## The effective electron mass and band gap of crystals of three elements

For 11 crystals of three elements, the effective electron mass and band gap given below were calculated with PBE using SIESTA 5.4.2. Before these calculations, the structures had been relaxed using PBEsol. The mean atomic mass is determined by the formula and is independent of the calculations.

```
crystal   structure  mean atomic mass (u)  electron mass (mₑ)  band gap (eV)
YAlO3            R3                 32.78                0.60           4.14
Mg2ZrO4        Imma                 29.12                1.17           3.87
SiGeO4        I-4m2                 27.45                0.43           3.29
Sc2Zn3O6        R3m                 34.73                0.34           2.24
In3AsO6          R3                 51.54                3.76           1.89
AlIn3O6          R3                 46.74                0.21           1.76
ScInN2         Pmm2                 46.95                0.29           1.40
MgZn4O5         I-4                 36.58                0.20           1.38
ZrGeO4        P-4m2                 37.98                0.26           1.00
In2CdSe4       Aem2                 93.99                0.11           0.83
Si8SnC3          Cm                 31.62                0.30           0.41
```

- The effective electron mass ranges from 0.11 mₑ for In2CdSe4 to 3.76 mₑ for In3AsO6.
- On the whole, the effective electron mass increases with the band gap, though the trend admits exceptions.
- Take AlIn3O6 and Si8SnC3. The band gap of AlIn3O6 is larger, 1.76 eV against 0.41 eV, but its effective electron mass, 0.21 mₑ, is smaller than that of Si8SnC3, 0.30 mₑ.